Mean nearest-neighbour distance, minimum direct gap and surface energy across films with (11-20) faces that contain fluorine

We calculate the mean nearest-neighbour distance, minimum direct gap and surface energy of 12 films with (11-20) faces that contain fluorine with PBE in VASP 6.6.1 and collect the values in the table below.

| crystal | crystal structure | film | mean nearest-neighbour distance (Å) | minimum direct gap (eV) | surface energy (J/m²) |
|---|---|---|---|---|---|
| NaInF4(11-20) | R-3m | 7.8 Å | 2.139 | 4.27 | 0.30 |
| RbAsF6(11-20) | R-3 | 7.8 Å | 1.928 | 5.15 | 0.07 |
| CsSbF6(11-20) | R-3 | 8.2 Å | 2.069 | 5.13 | 0.07 |
| CsRbF2(11-20) | R-3m | 4.2 Å | 2.671 | 4.43 | 0.21 |
| KCaCO3F(11-20) | P-6m2 | 5.2 Å | 1.799 | 3.84 | 0.40 |
| CaClF(11-20) | P6_3/mmc | 5.9 Å | 2.381 | 4.82 | 0.51 |
| LuF3(11-20) | P-3m1 | 7.7 Å | 2.129 | 6.94 | 0.40 |
| NaBiF4(11-20) | R-3m | 4.1 Å | 2.224 | 4.40 | 0.21 |
| BaSrF4(11-20) | R-3m | 4.3 Å | 2.455 | 5.72 | 0.38 |
| CsBiF6(11-20) | R-3 | 8.2 Å | 2.166 | 3.03 | 0.06 |
| CsLaNF(11-20) | R3m | 3.9 Å | 2.430 | 0.96 | 0.37 |
| NaYF4(11-20) | R-3m | 3.9 Å | 2.175 | 6.65 | 0.32 |

- Knowing the minimum direct gap tells us little about the surface energy here.
- The 4 crystals that contain caesium have a mean minimum direct gap of 3.39 eV, the others one of 5.22 eV.
- LuF3(11-20) has the largest minimum direct gap in the table, 6.94 eV, and CsLaNF(11-20) the smallest, 0.96 eV.